# A comparison of minimum direct gap, ionisation energy and electron affinity across films that contain carbon

The following table lists 6 films that contain carbon together with their minimum direct gap, ionisation energy and electron affinity, values that were obtained from HSE06@PBE calculations carried out in GPAW. The crystal structures used in these calculations had previously been relaxed with PBEsol.

| crystal | crystal structure | film | minimum direct gap (eV) | ionisation energy (eV) | electron affinity (eV) |
|---|---|---|---|---|---|
| BaP2C(10-10) | R-3m | 6.0 Å | 0.74 | 3.7 | 3.300 |
| BPC2(110) | P222_1 | 5.7 Å | 0.55 | 4.7 | 4.237 |
| Li4PC2N3(110) | Amm2 | 6.0 Å | 3.75 | 5.3 | 1.550 |
| Si3SnC4(11-20) | P3m1 | 8.0 Å | 1.10 | 5.5 | 4.429 |
| CaC2(010) | C2/c | 4.1 Å | 4.99 | 6.7 | 1.908 |
| CO2(0001) | P3_221 | 6.1 Å | 7.47 | 10.6 | 3.331 |

Within this set, CO2(0001) has the largest minimum direct gap, at 7.47 eV, whereas BPC2(110) has the smallest minimum direct gap, at 0.55 eV. Looking across the table, the ionisation energy is mostly higher where the minimum direct gap is larger, even if this does not hold for every pair of crystals.

An exception can be seen in BaP2C(10-10) compared with BPC2(110), since BaP2C(10-10) has a larger minimum direct gap (0.74 eV as opposed to 0.55 eV) but a lower ionisation energy (3.7 eV as opposed to 4.7 eV). For the 3 crystals that contain phosphorus, the minimum direct gap averages 1.68 eV, whereas for the remaining crystals it averages 4.52 eV.